Films with (10-10) faces, calculated density of states near the Fermi level and work function

Calculations with r2SCAN in VASP gave the density of states near the Fermi level and work function shown here. The set covers 8 films with (10-10) faces. The input structures had been relaxed with LDA first.

```
crystal	crystal structure	film	DOS within 0.2 eV of the Fermi level (states/eV per atom)	work function (eV)
CoPd(10-10)	P-3m1	6.8 Å	0.7	4.89
YMgGa(10-10)	P-62m	12.3 Å	0.6	3.27
TiO(10-10)	P-62m	7.1 Å	0.6	3.71
Hf2CN(10-10)	P-3m1	8.2 Å	0.5	3.52
ScRuGe(10-10)	P-62m	17.8 Å	0.4	3.99
CuSn(10-10)	NiAs type	14.1 Å	0.4	4.48
MnPdGe(10-10)	P-62m	16.0 Å	0.3	4.45
Al5W(10-10)	P6_322	12.6 Å	0.3	4.16
```

Plotted against the density of states near the Fermi level, the work function shows no clear pattern.